A computational survey of outward shift of the neighbours and maximum shift of a host atom in point defects in crystals that contain vanadium

The following table summarizes calculated outward shift of the neighbours and maximum shift of a host atom for 10 point defects in crystals that contain vanadium. The calculations employed SevenNet-0 as implemented in SevenNet 0.13.0.

```
crystal  crystal structure                                                                defect  mean outward shift of neighbours (Å)  max. shift of a host atom (Å)
TaV4Mo               F-43m                                          Mo vacancy, cell of 23 atoms                                 -0.01                            0.0
VSbO4                I-4m2                    O vacancy (next to 1 Sb and 2 V), cell of 23 atoms                                  0.07                            0.2
VIr3                I4/mmm                            Ir vacancy (site 1 of 2), cell of 31 atoms                                 -0.03                            0.0
VF2                 rutile  F vacancy, +0.5% biaxial strain in the (001) plane, cell of 23 atoms                                  0.07                            0.1
LuVO4             I4_1/amd                                          Lu vacancy, cell of 35 atoms                                  0.13                            0.2
NaMgVO4               Cmcm                                    V-on-Mg antisite, cell of 28 atoms                                  0.01                            0.0
VS2O8                   R3                             O vacancy (site 3 of 8), cell of 32 atoms                                  0.58                            1.5
VSiC2                 P3m1                             C vacancy (site 1 of 6), cell of 47 atoms                                 -0.03                            0.1
ZrV2           cubic Laves                                    V-on-Zr antisite, cell of 24 atoms                                 -0.09                            0.1
TiVO4                   Pc                                          Ti vacancy, cell of 35 atoms                                  0.18                            0.3
```

The outward shift of the neighbours ranges from -0.09 Å for the V-on-Zr antisite in ZrV2 to 0.58 Å for the O vacancy in VS2O8. Crystals with a larger maximum shift of a host atom tend to have a larger outward shift of the neighbours. This tendency is not without exceptions. Although the V-on-Zr antisite in ZrV2 has the larger maximum shift of a host atom (0.1 Å against 0.0 Å for the Mo vacancy in TaV4Mo), its outward shift of the neighbours of -0.09 Å is smaller than that of the Mo vacancy in TaV4Mo, -0.01 Å. For the 5 entries that contain oxygen, the mean outward shift of the neighbours amounts to 0.19 Å, as against -0.02 Å for the rest.